Below are 10 point defects in crystals that contain sulfur with their gap between filled and empty levels and maximum shift of a host atom. All values are calculated, with PBE in VASP.

| crystal | crystal structure | defect | gap between filled and empty levels (eV) | max. shift of a host atom (Å) |
|---|---|---|---|---|
| BaTiS3 | Amm2 | Ba interstitial, cell of 31 atoms | 0.0 | 1.45 |
| Pb4TeSeS2 | P2/m | Te-on-S antisite (site 1 of 2), cell of 32 atoms | 0.2 | 0.16 |
| GaInCu2S4 | I-4 | In-on-Cu antisite (site 2 of 2), cell of 32 atoms | 0.0 | 0.27 |
| Rb2PtS2 | Immm | Pt vacancy, cell of 34 atoms | 0.0 | 0.38 |
| ZnCd4Te3S2 | R3m | S-on-Te antisite (next to 3 Cd and 1 Zn), cell of 30 atoms | 0.1 | 0.27 |
| Pb2SeS | R-3m | Se-on-S antisite, cell of 28 atoms | 0.4 | 0.06 |
| SnPb5Se2S4 | C2/m | Sn-on-Se antisite, cell of 24 atoms | 0.0 | 0.46 |
| Ge4SnTe4S | R3m | Ge-on-Te antisite (site 1 of 4), cell of 30 atoms | 0.0 | 0.31 |
| GeSn2Te2S | P3m1 | Te-on-Sn antisite (3-fold site), cell of 24 atoms | 0.0 | 0.53 |
| NaS | P-62m | Na interstitial, cell of 37 atoms | 0.0 | 0.35 |

Where the maximum shift of a host atom is larger, the gap between filled and empty levels tends to be smaller. In this table the largest maximum shift of a host atom belongs to the Ba interstitial in BaTiS3, with 1.45 Å, and the smallest maximum shift of a host atom to the Se-on-S antisite in Pb2SeS, with 0.06 Å.